Calculated effective electron mass, minimum direct gap and effective hole mass for crystals of space group P-3m1

This file holds effective electron mass, minimum direct gap and effective hole mass for 6 crystals of space group P-3m1. The values come from revPBE calculations run in FLEUR. Before these calculations, all structures had been relaxed with PBEsol. The mean atomic mass is not a calculated result. It follows from the formula.

| crystal | mean atomic mass (u) | electron mass (mₑ) | minimum direct gap (eV) | hole mass (mₑ) |
|---|---|---|---|---|
| ScAl2InO6 | 31.0 | 0.452 | 3.262 | 1.6 |
| CaZn2N2 | 39.8 | 0.135 | 0.872 | 0.3 |
| CaBe2P2 | 24.0 | 0.430 | 1.479 | 0.3 |
| CaZn2P2 | 46.6 | 0.336 | 1.171 | 0.2 |
| CaCd2P2 | 65.4 | 0.130 | 1.058 | 0.2 |
| CaZn2As2 | 64.1 | 0.205 | 0.576 | 0.2 |

The largest effective electron mass belongs to ScAl2InO6 (0.452 mₑ). The smallest effective electron mass belongs to CaCd2P2 (0.130 mₑ). In most cases, the minimum direct gap is larger where the effective electron mass is larger. This is a tendency, not a rule. One exception is CaZn2As2. It has a larger effective electron mass than CaCd2P2 (0.205 mₑ against 0.130 mₑ), but its minimum direct gap is smaller (0.576 eV against 1.058 eV). In the series CaZn2N2 0.135 mₑ, CaZn2P2 0.336 mₑ, CaZn2As2 0.205 mₑ, one element moves down its group. The effective electron mass does not change in one direction.